Calculated density and bulk modulus for crystals of space group P-4m2

Here are 6 crystals of space group P-4m2 with their density and bulk modulus. These values come from r2SCAN+D3(BJ) calculations run in GPAW 26.7.0.

| crystal | density (g/cm³) | bulk modulus (GPa) |
|---|---|---|
| GaBP2 | 3.8 | 123.1 |
| GaAlP2 | 3.2 | 93.0 |
| Zn2SeS | 4.9 | 75.4 |
| CdZnS2 | 4.6 | 72.1 |
| Cd2SeS | 5.3 | 59.0 |
| HgCdSe2 | 6.8 | 53.4 |

The highest bulk modulus in the table belongs to GaBP2 (123.1 GPa). The lowest belongs to HgCdSe2 (53.4 GPa). On the whole, density and bulk modulus move in opposite directions here. Where the density is higher, the bulk modulus is usually lower. Compare GaBP2 with GaAlP2. Although GaBP2 has the higher density, 3.8 g/cm³ against 3.2 g/cm³, its bulk modulus of 123.1 GPa is higher than that of GaAlP2, 93.0 GPa. Among the 3 crystals that contain cadmium, the mean bulk modulus is 61.5 GPa. The remaining crystals give 97.2 GPa.